### Ionisation energy and electron affinity of films that contain aluminium

Listed below are ionisation energy and electron affinity of 9 films that contain aluminium. Every value was calculated with HSE06@PBE using GPAW. All structures come from an earlier relaxation with r2SCAN, a different method.

| crystal | crystal structure | film | ionisation energy (eV) | electron affinity (eV) |
|---|---|---|---|---|
| AlSb(11-20) | wurtzite | 8.7 Å | 5.366 | 3.5 |
| AlGa2As3(11-20) | P3m1 | 6.0 Å | 5.551 | 4.6 |
| AlN(001) | – | 8 Å, Al at the surface | 5.646 | 1.2 |
| CaLaAlO4(100) | I4mm | 7.4 Å | 5.928 | 1.4 |
| GaAlAs2(010) | Cm | 4.0 Å | 6.041 | 3.4 |
| AlB2N3(010) | Cc | 4.0 Å | 6.756 | 2.8 |
| AlInO3(11-20) | R3c | 7.7 Å | 7.766 | 4.4 |
| Al2O3(100) | C2/m | 5.8 Å | 8.338 | 2.2 |
| Al2Ge2O7(001) | C2/c | 9.1 Å | 9.251 | 3.9 |

The ionisation energy is highest for Al2Ge2O7(001) (9.251 eV) and lowest for AlSb(11-20) (5.366 eV). The ionisation energy does not follow the electron affinity in any clear way across these crystals.